## Exercise: surface energy and mean nearest-neighbour distance across films with (010) faces

Here 13 films with (010) faces are compared by their surface energy and mean nearest-neighbour distance, each value calculated with MACE-MPA-0+D3(BJ) as implemented in MACE 0.3.16.

```json
[
  {"crystal": "CdSbS2Br(010)", "crystal structure": "C2/m", "film": "3.9 Å", "surface energy (J/m²)": 0.318, "mean nearest-neighbour distance (Å)": 2.537},
  {"crystal": "TaNbP2(010)", "crystal structure": "Pc", "film": "9.4 Å", "surface energy (J/m²)": 2.817, "mean nearest-neighbour distance (Å)": 2.451},
  {"crystal": "InCuSeS(010)", "crystal structure": "Cc", "film": "12.2 Å", "surface energy (J/m²)": 0.608, "mean nearest-neighbour distance (Å)": 2.356},
  {"crystal": "In3AsPN(010)", "crystal structure": "Cm", "film": "4.0 Å", "surface energy (J/m²)": 0.663, "mean nearest-neighbour distance (Å)": 2.247},
  {"crystal": "YSc2N3(010)", "crystal structure": "Immm", "film": "9.3 Å", "surface energy (J/m²)": 1.685, "mean nearest-neighbour distance (Å)": 2.221},
  {"crystal": "Li2HfO3(010)", "crystal structure": "C2/c", "film": "13.4 Å", "surface energy (J/m²)": 2.856, "mean nearest-neighbour distance (Å)": 2.021},
  {"crystal": "Au2O3(010)", "crystal structure": "Fdd2", "film": "12.8 Å", "surface energy (J/m²)": 1.289, "mean nearest-neighbour distance (Å)": 1.999},
  {"crystal": "GaInN2(010)", "crystal structure": "Pmc2_1", "film": "17.5 Å", "surface energy (J/m²)": 1.675, "mean nearest-neighbour distance (Å)": 1.996},
  {"crystal": "TiSnO4(010)", "crystal structure": "Cmmm", "film": "10.1 Å", "surface energy (J/m²)": 1.196, "mean nearest-neighbour distance (Å)": 1.981},
  {"crystal": "NbBiO4(010)", "crystal structure": "P2/c", "film": "5.7 Å", "surface energy (J/m²)": 0.642, "mean nearest-neighbour distance (Å)": 1.975},
  {"crystal": "GeSnO4(010)", "crystal structure": "Cmmm", "film": "10.0 Å", "surface energy (J/m²)": 1.440, "mean nearest-neighbour distance (Å)": 1.950},
  {"crystal": "TiVO4(010)", "crystal structure": "Pmn2_1", "film": "11.1 Å", "surface energy (J/m²)": 0.907, "mean nearest-neighbour distance (Å)": 1.849},
  {"crystal": "Al2SiGeO7(010)", "crystal structure": "Cm", "film": "7.8 Å", "surface energy (J/m²)": 1.838, "mean nearest-neighbour distance (Å)": 1.731}
]
```

Comparing mean nearest-neighbour distance with surface energy row by row, no consistent pattern appears.